We calculated the density, mean nearest-neighbour distance and formation energy of 19 crystals that contain calcium with PBE in CP2K 2026.2. The results are collected in the table below. Unlike the other columns, the mean atomic mass is fixed by the formula and needs no calculation.

```
crystal     structure  mean atomic mass (u)  density (g/cm³)  mean nearest-neighbour distance (Å)  formation energy (eV/atom)
K2Ba3Ca3          R3m                 76.30             2.25                               4.0951                       0.134
CaZrSi2Pb2       Imm2                100.31             6.38                               2.8639                      -0.053
CaGa3Si          I4mm                 55.47             4.47                               2.6828                      -0.267
Ca2MgCuPd        Imm2                 54.89             3.92                               2.8533                      -0.394
Ca2HN           P-3m1                 23.79             2.40                               2.4765                      -0.714
Ca2Bi          I4/mmm                 96.38             4.66                               3.3012                      -0.779
Sr3CaAs2H2       Fmmm                 56.85             3.64                               2.6766                      -0.856
Ca2Sb          I4/mmm                 67.31             3.47                               3.2201                      -0.896
CaScGaN2          R3m                 36.55             4.18                               2.1962                      -1.041
Ca3AsN           Pnma                 41.83             3.20                               2.5416                      -1.088
Sr2CaReS6        I4/m                 59.39             4.13                               2.5394                      -1.222
Ca2SnPCl3      P4/mmm                 48.03             2.86                               2.8772                      -1.559
Ca2MnPbO6        I4/m                 43.83             5.74                               2.0566                      -1.936
Ca2TiPbO6      P4/mmm                 43.12             5.22                               2.1399                      -2.196
CaZr2ZnO6      P4/mmm                 38.39             4.50                               2.2340                      -2.517
CaTa2O6      P4_2/mnm                 55.33             7.22                               2.0220                      -3.008
BaCaZr2O6      P4/mmm                 45.59             5.11                               2.2712                      -3.212
CaMgF4         P4/mmm                 23.40             3.12                               2.2660                      -3.586
BaCaF4         P4/mmm                 42.23             4.01                               2.5159                      -3.841
```

Crystals with a larger mean nearest-neighbour distance mostly have a higher formation energy as well. This is a tendency, not a strict rule. The tendency does not hold for Ca2SnPCl3 and Ca2HN. For Ca2SnPCl3, the mean nearest-neighbour distance is 2.8772 Å and the formation energy is -1.559 eV/atom. For Ca2HN, they are 2.4765 Å and -0.714 eV/atom. So Ca2SnPCl3 has the larger mean nearest-neighbour distance but the lower formation energy.

Although Ca2HN and BaCaF4 are almost equal in mean nearest-neighbour distance (2.4765 Å, 2.5159 Å), they differ clearly in formation energy (-0.714 eV/atom, -3.841 eV/atom). Of all crystals in the table, K2Ba3Ca3 has the largest mean nearest-neighbour distance and CaTa2O6 the smallest.